For 13 point defects in crystals that contain lanthanum, the density of states near the Fermi level, change in volume per atom and distance to the site's neighbours were calculated with PBEsol, using VASP, and are summarised in the table.

```
crystal     crystal structure                                                             defect  DOS within 0.4 eV of the Fermi level (states/eV per atom)  change in volume (%)  mean distance to neighbours (Å)
Ba2LaCu3O7               Pmmm                                                            7.14% N                                                      0.387                  0.65                           1.8884
SrLaCuO4                 I4mm                                                              25% N                                                      0.458                  0.31                           2.1501
La2BiO2                I4/mmm                                                             25% Lu                                                      0.151                 -4.49                           2.1861
LaCo2P2                I4/mmm                                                             25% Ni                                                      0.803                  0.43                           2.2190
LaRhAs                 I4_1md                                                             10% Si                                                      0.592                 -0.13                           2.3170
LaIrP                  I4_1md                                         As-doped, cell of 30 atoms                                                      0.605                  0.76                           2.5087
La3InN                  Pm-3m                                                            12.5% C                                                      0.577                  0.86                           2.5533
LaAu2Si2               I4/mmm  In-doped, −1% biaxial strain in the (001) plane, cell of 25 atoms                                                      0.275                  1.53                           2.6903
LaAl3Pd2               P6/mmm                                                           16.7% In                                                      0.478                  2.96                           2.7743
LaB6                    Pm-3m                                         Sr-doped, cell of 56 atoms                                                      0.129                  0.33                           3.0410
LaCu5                  P6/mmm                                                           16.7% Hf                                                      0.594                 -2.30                           3.0514
LaIr3B2                P6/mmm                                                             25% Ba                                                      0.293                  0.23                           3.1981
LaPd2Sb2               P4/nmm                                         Ca-doped, cell of 30 atoms                                                      0.411                 -0.09                           3.5535
```

No consistent tendency linking the distance to the site's neighbours to the density of states near the Fermi level is observed in the table.